We calculated the bulk modulus and volume per atom of 8 crystals that contain oxygen with PBE in GPAW, and the results are listed below. With PBE, volumes are usually a bit larger than the measured values, and the densities correspondingly a bit too low.

| crystal | bulk modulus (GPa) | volume per atom (Å³) |
|---|---|---|
| CaTa2O6 (Fm-3m) | 202.51 | 13.9 |
| HfO2 (Pca2_1) | 209.13 | 11.4 |
| ZnSiO3 (R-3) | 183.83 | 9.4 |
| MgSiO3 (R3c) | 214.00 | 8.7 |
| CdO (wurtzite) | 93.09 | 16.8 |
| MnSnO4 (Cmmm) | 194.80 | 11.1 |
| TiGeO4 (Cmmm) | 211.01 | 10.3 |
| CeO2 (rutile) | 131.13 | 16.1 |

If you sort the crystals by bulk modulus, the volume per atom generally falls as you go, if not at every single step. HfO2 goes against this: its bulk modulus is higher than that of ZnSiO3 (209.13 GPa against 183.83 GPa), yet its volume per atom is larger (11.4 Å³ against 9.4 Å³).